Survey of band gap and effective electron mass across crystals of space group R3m that contain oxygen

Calculations with WC in GPAW provided the band gap and effective electron mass of 6 crystals of space group R3m that contain oxygen, which are presented in the following table. The calculations were performed on structures that had been relaxed with PBE beforehand.

```
crystal    band gap (eV)  electron mass (mₑ)
Ca2ZrHfO6            3.6                0.48
Ga6BiPO14            0.9                0.50
SrTiO3               2.1                0.80
KNbO3                2.4                0.90
CaTiO3               2.4                1.09
PbTiO3               2.4                1.34
```

Of all entries, Ca2ZrHfO6 has the largest band gap and Ga6BiPO14 the smallest band gap, at 3.6 eV and 0.9 eV respectively. The data do not indicate a systematic dependence of the effective electron mass on the band gap.